## Computed surface energy and density of states near the Fermi level of selected films with (010) faces that contain arsenic

The table below gives the surface energy and density of states near the Fermi level of 15 films with (010) faces that contain arsenic, calculated with PBE in GPAW.

```
crystal         crystal structure    film  surface energy (J/m²)  DOS within 0.2 eV of the Fermi level (states/eV per atom)
Ta2AsP(010)                  Imm2   8.5 Å                  2.564                                                        0.7
Nb2AsP(010)                  Imm2   5.2 Å                  2.482                                                        0.9
TaNbAsP(010)                 Imm2   6.9 Å                  2.405                                                        0.5
Ru2AsP(010)                Pmc2_1  13.0 Å                  1.862                                                        0.5
CoPdAs(010)                  Pnma   7.4 Å                  1.561                                                        0.7
NbMoAs2(010)               P2_1/m   5.2 Å                  1.532                                                        0.5
TiAlAs(010)                  Fdd2   6.7 Å                  1.495                                                        0.9
CoRhAs(010)                  Pnma   3.8 Å                  1.381                                                        1.2
B2AsN(010)                   C2/m   3.9 Å                  1.132                                                        0.2
MoAsP(010)                 Cmc2_1  11.6 Å                  0.958                                                        0.3
MnCuAs(010)                  Pnma   3.7 Å                  0.898                                                        0.8
Y2GaSn2As(010)               Amm2   8.8 Å                  0.637                                                        0.5
Ba2AlAs(010)                 Amm2   7.6 Å                  0.630                                                        1.0
CoAgAs4(010)               P2_1/c   9.0 Å                  0.501                                                        0.5
Cs2ZrAsP(010)                Immm   8.0 Å                  0.269                                                        1.1
```

Of all entries, B2AsN(010) shows the lowest density of states near the Fermi level, 0.2 states/eV per atom, while CoRhAs(010) shows the highest, 1.2 states/eV per atom. The density of states near the Fermi level does not follow the surface energy in any clear way across this set. Compare Y2GaSn2As(010) (surface energy 0.637 J/m², density of states near the Fermi level 0.5 states/eV per atom) with Ba2AlAs(010) (surface energy 0.630 J/m², density of states near the Fermi level 1.0 states/eV per atom): the first property is nearly equal, the second is not.